This table holds calculated Young's modulus and elastic constant C44 for 12 crystals of space group P4/mmm. The method was PBEsol, run in VASP 6.6.1.

```
crystal    Young's modulus (GPa)  C44 (GPa)
W3Mo                         387        139
Re3W                         340        185
Mg2ZrTiO6                    205         54
YScP2                        155         46
CuAgPt2                      147         69
Zn3Ni2Cu                     138        105
TiAl2Ag                      132         79
CdPtS2                       107         20
LuAlIn2                       95         38
Rb2CaZnF6                     80         25
SiGePb6O2                     60         15
BaSrAsCl                      54         13
```

In most pairs of crystals, the one with the higher elastic constant C44 also has the higher Young's modulus. Check Zn3Ni2Cu and Mg2ZrTiO6 for yourself. Zn3Ni2Cu has the higher elastic constant C44 (105 GPa, against 54 GPa for Mg2ZrTiO6), yet its Young's modulus (138 GPa) is lower than that of Mg2ZrTiO6 (205 GPa). Another counterexample is TiAl2Ag compared with YScP2. TiAl2Ag has the higher elastic constant C44 (79 GPa vs. 46 GPa). Its Young's modulus is lower (132 GPa vs. 155 GPa). For W3Mo, the Young's modulus is 387 GPa. No other crystal here reaches that. At the other end stands BaSrAsCl, with 54 GPa.